**Calculated lattice parameter a and density of crystals with the rock-salt structure that contain nitrogen**

For 7 crystals with the rock-salt structure that contain nitrogen, the lattice parameter a and density were determined by calculation. The method was revPBE and the code was Quantum ESPRESSO. The mean atomic mass is not a calculated quantity but follows directly from the chemical formula.

```
crystal,a (Å),mean atomic mass (u),density (g/cm³)
HfN,4.559,96,13.497
NbN,4.431,53,8.164
InN,4.722,64,8.125
GaN,4.290,42,7.046
VN,4.132,32,6.115
ScN,4.531,29,4.210
AlN,4.071,20,4.036
```

A higher mean atomic mass is, for the most part, accompanied by a higher density. One exception is InN relative to NbN. The mean atomic mass is 64 u for InN and 53 u for NbN, but the density of InN, 8.125 g/cm³, is lower than the 8.164 g/cm³ of NbN. By definition, the density is the ratio of mean atomic mass to volume per atom. When these are given in u and Å³, the conversion factor to g/cm³ is 1.6605. The density is highest for HfN, at 13.497 g/cm³, and lowest for AlN, at 4.036 g/cm³.